Calculation setup: PBE, code FLEUR. The table gives minimum direct gaps for 10 crystals that contain hydrogen. The structures had been relaxed with PBEsol beforehand. Mean atomic mass is fixed by composition and is listed for reference, not as a result.

| crystal | mean atomic mass (u) | minimum direct gap (eV) |
|---|---|---|
| Cs2AlInH6 (Fm-3m) | 41.4 | 1.3 |
| SrAlGeH (P3m1) | 47.1 | 1.3 |
| ZnCdH2F2 (Cmmm) | 36.3 | 1.4 |
| Mg3BiH3 (Pm-3m) | 40.7 | 1.5 |
| AgHF2 (R-3m) | 36.7 | 1.6 |
| KBaH3 (cubic perovskite) | 35.9 | 1.9 |
| Sr2MgH6 (P-3m1) | 22.8 | 3.1 |
| NaHS (P2_1/m) | 18.7 | 3.3 |
| NaLiH2 (P4/mmm) | 8.0 | 4.0 |
| YHF2 (P4/mmm) | 32.0 | 4.2 |

Sorting by mean atomic mass roughly reverses the order by minimum direct gap, with a higher mean atomic mass usually meaning a smaller minimum direct gap. YHF2 and NaHS do not fit the tendency. The mean atomic mass of YHF2 is higher (32.0 u against 18.7 u), while its minimum direct gap is larger (4.2 eV against 3.3 eV).